**Computed elastic constant C12, Young's modulus, density and elastic constant C44 for a set of crystals of space group P3m1**

This table contains calculated elastic constant C12, Young's modulus, density and elastic constant C44 for 11 crystals of space group P3m1. Method: PET-OMAD-S. Code: UPET.

| crystal | C12 (GPa) | Young's modulus (GPa) | density (g/cm³) | C44 (GPa) |
|---|---|---|---|---|
| Cu4Ag2AuSn | 108.4 | 77.0 | 10.65 | 38.1 |
| ZrHfTi2Nb2N6 | 150.5 | 354.7 | 8.40 | 191.9 |
| ZnHg3Se4 | 43.5 | 42.4 | 7.52 | 13.9 |
| NbVCN | 154.5 | 442.2 | 7.16 | 159.2 |
| HfV2SiC4 | 170.9 | 192.1 | 6.24 | 76.9 |
| GeSn | 34.0 | 59.4 | 5.53 | 19.8 |
| BeCd2TeSe2 | 36.1 | 52.1 | 5.52 | 16.7 |
| In2AsP | 44.5 | 70.2 | 5.20 | 23.6 |
| Mg2Cd4Te3Se3 | 35.9 | 35.3 | 5.05 | 11.3 |
| Al3Ga2BAs6 | 53.0 | 98.7 | 4.42 | 33.9 |
| Al3SbAs2 | 38.3 | 83.0 | 3.92 | 29.8 |

No crystal in the table exceeds NbVCN in Young's modulus (442.2 GPa), and none falls below Mg2Cd4Te3Se3 (35.3 GPa). Crystals with a higher elastic constant C44 tend to have a higher Young's modulus. An exception is Cu4Ag2AuSn: its elastic constant C44 is higher than that of Al3Ga2BAs6 (38.1 GPa against 33.9 GPa), yet its Young's modulus is lower (77.0 GPa against 98.7 GPa). For the 3 members that contain selenium, the mean Young's modulus is 43.3 GPa. For all other members it is 172.2 GPa.